### Table of band gap and electron affinity for films with (110) faces

This table holds calculated band gap and electron affinity for 9 films with (110) faces. The calculations used PBE+D3(BJ) and were run in Quantum ESPRESSO. I took the structures from an earlier relaxation with PBEsol.

<table>
<tr><th>crystal</th><th>crystal structure</th><th>film</th><th>band gap (eV)</th><th>electron affinity (eV)</th></tr>
<tr><td>BAs(110)</td><td>zinc blende</td><td>13.5 Å</td><td>0.3</td><td>4.770</td></tr>
<tr><td>CdSe(110)</td><td>zinc blende</td><td>12.9 Å</td><td>1.2</td><td>4.460</td></tr>
<tr><td>ZnSe2(110)</td><td>Pa-3</td><td>8.8 Å</td><td>0.9</td><td>4.226</td></tr>
<tr><td>GaN(110)</td><td>zinc blende</td><td>11.1 Å</td><td>1.6</td><td>4.146</td></tr>
<tr><td>SrCaSbI(110)</td><td>P4/mmm</td><td>13.2 Å</td><td>0.4</td><td>3.157</td></tr>
<tr><td>BaS(110)</td><td>rock salt</td><td>6.7 Å</td><td>1.2</td><td>2.266</td></tr>
<tr><td>CsI(110)</td><td>rock salt</td><td>13.5 Å</td><td>3.5</td><td>1.602</td></tr>
<tr><td>RbCl(110)</td><td>CsCl type</td><td>11.0 Å</td><td>4.3</td><td>1.160</td></tr>
<tr><td>RbH(110)</td><td>rock salt</td><td>8.4 Å</td><td>2.2</td><td>0.927</td></tr>
</table>

In this set, RbCl(110) has the largest band gap and BAs(110) the smallest band gap, with values of 4.3 eV and 0.3 eV. Crystals with a larger electron affinity mostly have a smaller band gap. Against this trend, CdSe(110) has a band gap of 1.2 eV, which is larger than the 0.4 eV of SrCaSbI(110), although its electron affinity of 4.460 eV is larger than the 3.157 eV of SrCaSbI(110).